Listed: 10 crystals that contain sulfur, with their net spin moments per atom from SCAN calculations in VASP 6.6.1. The geometries used here come from a relaxation with PBEsol. Mean atomic mass: taken from the formula, not from the calculations. Some of these crystals exist only on paper, and calculations of this kind do not show which of them can be made.

```
crystal               net moment per atom (μB)  mean atomic mass (u)
MnCoS (half-Heusler)                     1.333                    49
MnCoS (P-43m)                            1.322                    49
CrCuS2 (R3m)                             0.750                    45
Cr2CuS4 (spinel)                         0.736                    42
TlFeNiS2 (I-4m2)                         0.629                    77
TiMnS4 (P2_1/c)                          0.519                    39
FeCu6GeS8 (F-43m)                        0.146                    48
Zr2HfTiS8 (Pmm2)                         0.013                    55
Li2CoSnS4 (I-42m)                        0.000                    40
MnZnCdS3 (Imm2)                          0.000                    55
```

The 3 crystals that contain cobalt have a mean net spin moment per atom of 0.885 μB, the others one of 0.399 μB. There is no clear relation between the net spin moment per atom and the mean atomic mass of these crystals.